Below are the density, electron mean free path at 300 K, basal-plane Drude plasma energy and electron–phonon coupling constant of 8 crystals of two elements. All values come from PBEsol calculations run in the unnamed code.

```
crystal           density (g/cm³)  electron mean free path at 300 K (nm)  basal-plane Drude plasma energy (eV)  electron–phonon coupling λ
Ti2Ga (P6_3/mmc)              5.9                                   1.88                                  2.84                         0.7
Hf2Ge (I4/mcm)               12.7                                   9.02                                  2.88                         0.3
AgO (P4_2/mmc)                7.2                                   2.33                                  3.00                         0.8
YAu2 (I4/mmm)                13.2                                  15.90                                  4.84                         0.2
In2Ir (P4/mmm)               11.7                                  16.41                                  4.90                         0.2
RhW (P4/mmm)                 16.5                                  13.18                                  7.45                         0.3
NiRu5 (P-6m2)                12.1                                   6.02                                  7.56                         0.4
MoB2 (I4_1/amd)               7.6                                   2.71                                  7.91                         1.2
```

Among these crystals, RhW has the highest density (16.5 g/cm³) and Ti2Ga the lowest (5.9 g/cm³). In general, the electron mean free path at 300 K is longer where the density is higher, with some exceptions. For Hf2Ge and In2Ir, things go the other way: Hf2Ge leads in density with 12.7 g/cm³ against 11.7 g/cm³, but its electron mean free path at 300 K is shorter, at 9.02 nm compared with 16.41 nm.